**Calculated Poisson's ratio, transverse speed of sound, estimated Vickers hardness and formation energy of crystals that contain gallium**

Calculations with PBE in VASP were made for 8 crystals that contain gallium, and the Poisson's ratio, transverse speed of sound, estimated Vickers hardness and formation energy obtained from them are listed below.

| crystal | structure | Poisson's ratio | transverse speed of sound (km/s) | estimated Vickers hardness (GPa) | formation energy (eV/atom) |
|---|---|---|---|---|---|
| Al2GaB2N5 | R3m | 0.30 | 5.08 | 15.50 | −0.79 |
| Al3GaP2N2 | Pm | 0.27 | 4.50 | 10.06 | −0.69 |
| AlGaIn2P4 | Pmm2 | 0.26 | 3.12 | 5.84 | −0.36 |
| GaAs | zinc blende | 0.23 | 2.83 | 6.12 | −0.35 |
| Al2Ga2SbAs2P | Cm | 0.24 | 3.01 | 5.74 | −0.33 |
| Ga3SbAsP | Imm2 | 0.23 | 2.76 | 5.65 | −0.26 |
| Al2GaSb2As | Pm | 0.25 | 2.69 | 4.80 | −0.23 |
| GaIn3N4 | P-43m | 0.30 | 3.05 | 9.18 | −0.01 |

As a tendency, the transverse speed of sound decreased across the table as the formation energy increased. One exception was GaIn3N4: its formation energy was higher than that of GaAs (−0.01 eV/atom against −0.35 eV/atom), yet its transverse speed of sound, 3.05 km/s, was higher than the 2.83 km/s of GaAs. The 5 crystals that contain aluminium had a mean formation energy of −0.48 eV/atom, the others one of −0.21 eV/atom. Of all the crystals listed, GaIn3N4 had the highest formation energy and Al2GaB2N5 the lowest. These calculations said nothing about whether all the crystals could actually be made, and several existed only on paper.